# The volume per atom, formation energy, Poisson's ratio and density of crystals of the Cu3Au type that contain silver

Below are 6 crystals of the Cu3Au type that contain silver with their volume per atom, formation energy, Poisson's ratio and density. Every value comes from a WC calculation in SIESTA.

| crystal | volume per atom (Å³) | formation energy (eV/atom) | Poisson's ratio | density (g/cm³) |
|---|---|---|---|---|
| AgAu3 | 17.0 | −0.05 | 0.3962 | 17.09 |
| Ag3Au | 16.8 | −0.04 | 0.3763 | 12.88 |
| CuAg3 | 15.6 | 0.08 | 0.3595 | 10.32 |
| ZnAg3 | 16.1 | −0.04 | 0.3639 | 10.04 |
| InAg3 | 18.2 | −0.04 | 0.3819 | 10.01 |
| Ag3Sn | 18.5 | −0.02 | 0.3788 | 9.93 |

Crystals with a higher Poisson's ratio mostly have a larger volume per atom as well. AgAu3 and Ag3Sn go against the tendency. With 0.3962 against 0.3788, the Poisson's ratio of AgAu3 is higher, while its volume per atom, 17.0 Å³, is smaller than that of Ag3Sn, 18.5 Å³. The Poisson's ratio ranges from 0.3595 for CuAg3 to 0.3962 for AgAu3.